Lattice parameter b and volume per atom computed for crystals of space group P2/m that contain boron

The following table gives calculated values of lattice parameter b and volume per atom for 16 crystals of space group P2/m that contain boron. All calculations used PBE and were run in VASP.

| crystal | b (Å) | volume per atom (Å³) |
|---|---|---|
| SrCaLi8B4O12 | 3.55 | 10.6 |
| Sc2InBN4 | 3.41 | 13.3 |
| Fe6W7B8 | 3.13 | 10.3 |
| MnWB8 | 2.97 | 8.0 |
| MnMoB8 | 2.96 | 7.9 |
| CrFeB8 | 2.94 | 7.3 |
| MnCrB8 | 2.89 | 7.3 |
| VMnB8 | 2.88 | 7.5 |
| MgPbB4C4 | 2.81 | 11.2 |
| InAgB4C4 | 2.80 | 11.4 |
| GaAgB4C4 | 2.78 | 10.6 |
| TlAgB4C4 | 2.77 | 12.6 |
| AlAgB4C4 | 2.77 | 9.7 |
| Li3CuB4C4 | 2.76 | 8.0 |
| Li3HgB4C4 | 2.76 | 9.5 |
| AgAuB4C4 | 2.74 | 11.8 |

The lattice parameter b is largest for SrCaLi8B4O12 and smallest for AgAuB4C4, at 3.55 Å and 2.74 Å respectively. Plotting the volume per atom against the lattice parameter b for these entries gives no recognizable trend. It is known that PBE usually overestimates volumes slightly. The densities are then slightly too low.